Calculations with PBEsol in VASP provide the net spin moment per atom, density and volume per atom of the 9 crystals of space group Pmc2_1 shown in the table below. It should be kept in mind that the mean atomic mass is determined by the formula, not by the calculations.

| crystal | net moment per atom (μB) | mean atomic mass (u) | density (g/cm³) | volume per atom (Å³) |
|---|---|---|---|---|
| Mg3NiSi2O8 | 0.143 | 22.6 | 3.66 | 10.2 |
| MnFeH2O4 | 0.133 | 22.1 | 4.59 | 8.0 |
| HfVO4 | 0.166 | 48.9 | 4.68 | 17.4 |
| CdCuGeO4 | 0.143 | 44.7 | 6.77 | 11.0 |
| Fe2CoNiB4 | 0.152 | 34.1 | 7.36 | 7.7 |
| FeCoB2 | 0.254 | 34.1 | 7.43 | 7.6 |
| CrFeAs2 | 0.534 | 64.4 | 7.96 | 13.4 |
| Co4SiGe | 0.187 | 56.1 | 8.73 | 10.7 |
| Fe2Co3Ni3 | 1.458 | 58.1 | 9.14 | 10.5 |

A larger net spin moment per atom is, for the most part, accompanied by a higher density. One departure concerns Mg3NiSi2O8 and MnFeH2O4. With a net spin moment per atom of 0.143 μB, Mg3NiSi2O8 exceeds MnFeH2O4 (0.133 μB), while its density, at 3.66 g/cm³, is lower than that of MnFeH2O4, at 4.59 g/cm³. The mean net spin moment per atom is 0.146 μB among the 4 crystals that contain oxygen and 0.517 μB among those that do not. At the extremes of the table are Fe2Co3Ni3, whose net spin moment per atom of 1.458 μB is the largest net spin moment per atom listed, and MnFeH2O4, whose net spin moment per atom of 0.133 μB is the smallest net spin moment per atom.